A worked example: ionisation energy, mean nearest-neighbour distance and surface energy in films with (11-20) faces that contain arsenic

Each row of the table is one of 10 films with (11-20) faces that contain arsenic, and the columns give the ionisation energy, mean nearest-neighbour distance and surface energy. These values were obtained by calculation with PBE in GPAW.

| crystal | crystal structure | film | ionisation energy (eV) | mean nearest-neighbour distance (Å) | surface energy (J/m²) |
|---|---|---|---|---|---|
| In2SbAs(11-20) | P3m1 | 9.0 Å | 4.90 | 2.7002 | 0.3 |
| InAs(11-20) | wurtzite | 6.6 Å | 5.21 | 2.6561 | 0.4 |
| CaZn2As2(11-20) | P-3m1 | 8.4 Å | 4.18 | 2.5911 | 0.6 |
| MgSnAs2(11-20) | R3m | 8.6 Å | 5.08 | 2.5800 | 0.5 |
| AlIn2AsP2(11-20) | P3m1 | 8.3 Å | 5.31 | 2.4747 | 0.5 |
| GaAs(11-20) | wurtzite | 8.1 Å | 5.20 | 2.4664 | 0.5 |
| Al2AsP(11-20) | R3m | 9.9 Å | 5.48 | 2.3861 | 0.8 |
| Ga2BAs3(11-20) | P3m1 | 5.8 Å | 4.97 | 2.2770 | 0.5 |
| GaBAs2(11-20) | P3m1 | 3.7 Å | 5.35 | 2.1552 | 0.3 |
| HgAs2O6(11-20) | P-31m | 5.0 Å | 7.29 | 1.8092 | 0.3 |

For ionisation energy, the table runs from 4.18 eV for CaZn2As2(11-20) up to 7.29 eV for HgAs2O6(11-20). There is a tendency here, though not a strict law. A higher ionisation energy generally goes with a smaller mean nearest-neighbour distance. The trend breaks for InAs(11-20) and Ga2BAs3(11-20): InAs(11-20) has a higher ionisation energy (5.21 eV, against 4.97 eV for Ga2BAs3(11-20)), but the mean nearest-neighbour distance of InAs(11-20) is larger, at 2.6561 Å against 2.2770 Å.